## Calculated band gaps for crystals of space group P6_3/mmc

Using GPAW and PBE, the band gaps were calculated for 11 crystals of space group P6_3/mmc, as listed in the table below. All calculations start from structures that had already been relaxed with rev-vdW-DF2. The column for the mean atomic mass is taken from the formula rather than from the calculations.

| crystal | band gap (eV) | mean atomic mass (u) |
|---|---|---|
| GaP | 0.629 | 50 |
| GaN | 1.411 | 42 |
| SnTe | 0.464 | 123 |
| BAs | 0.000 | 43 |
| WS2 | 1.007 | 83 |
| AlP | 0.649 | 29 |
| TiTe2 | 0.000 | 101 |
| AlN | 1.881 | 20 |
| VTe2 | 0.000 | 102 |
| BP | 0.000 | 21 |
| C | 0.000 | 12 |

The series BP 0.000 eV, AlP 0.649 eV, GaP 0.629 eV shows no steady trend in the band gap down the group. The band gap and the mean atomic mass vary largely independently of each other across the table.

The band gaps here come from PBE, which usually gives smaller values than experiment.